## Calculated Fermi velocities for a set of crystals that contain nickel

Here we give the Fermi velocities for 11 crystals that contain nickel. These are calculated values, obtained with PBE in FLEUR. All calculations start from structures previously relaxed with PBEsol. Keep in mind that the mean atomic mass is taken from the formula and is not an output of the calculations.

```
crystal    structure  mean atomic mass (u)  mean Fermi velocity (×10⁵ m/s)
Ni3Si     Cu3Au type                  51.0                             1.7
Ni2HN          P-4m2                  33.1                             1.8
MnNi3          P-6m2                  57.8                             2.0
Fe2NiRu       P4/mmm                  67.9                             2.3
NbAlCoNi        Pmmm                  59.4                             3.4
NiCu       NiAs type                  61.1                             3.4
NiCu            Cmmm                  61.1                             3.5
NiIr2Ru         P3m1                 136.1                             3.6
ZnNiAuPt       F-43m                 129.0                             4.7
NiCu2           Immm                  61.9                             4.7
NiAg2           Immm                  91.5                             4.7
```

There is a general trend for the mean atomic mass and the Fermi velocity to rise together, although it does not hold for every crystal. Compare Fe2NiRu and NiCu (Cmmm). The mean atomic mass of Fe2NiRu (67.9 u) is higher than that of NiCu (Cmmm) (61.1 u), but the Fermi velocity of Fe2NiRu (2.3 ×10⁵ m/s) is lower than that of NiCu (Cmmm) (3.5 ×10⁵ m/s). The tendency fails for NiIr2Ru and NiCu2 as well. Although NiIr2Ru is the one with the higher mean atomic mass, at 136.1 u versus 61.9 u, its Fermi velocity of 3.6 ×10⁵ m/s is lower than the 4.7 ×10⁵ m/s of NiCu2. Although the mean atomic mass of NiCu (NiAs type) (61.1 u) is close to that of NiCu2 (61.9 u), their Fermi velocity differs clearly, at 3.4 ×10⁵ m/s and 4.7 ×10⁵ m/s.